The table below lists the density and band gap of 13 crystals of three elements, as calculated with AM05 in SIESTA 5.4.2. As is usual for AM05, the calculated band gaps tend to be smaller than measured values.

```
crystal	structure	density (g/cm³)	band gap (eV)
Ti3NiS6	R-3	4.0	0.0
Li2ZnGe	F-43m	4.5	0.0
YAl3O6	R3	4.6	4.9
BaBi2Cl8	C2/m	4.8	2.4
Ca3PbO	Pm-3m	5.1	0.0
Y2Sc3N5	R-3m	5.1	0.0
AlBSb2	Cm	6.0	0.0
Zr2Ti3N5	R-3m	6.4	0.0
ScTlSe2	R-3m	6.6	0.5
InAgO2	R-3m	7.0	0.2
La4Bi3Sb	Pm-3m	7.7	0.0
TaGaO4	I4_1/amd	7.9	3.6
Hf5TiN6	P4/mmm	12.7	0.0
```

From these data, no systematic connection between band gap and density can be identified. For the 3 crystals in the table that contain nitrogen, the mean density amounts to 8.1 g/cm³. The remaining crystals average 5.8 g/cm³.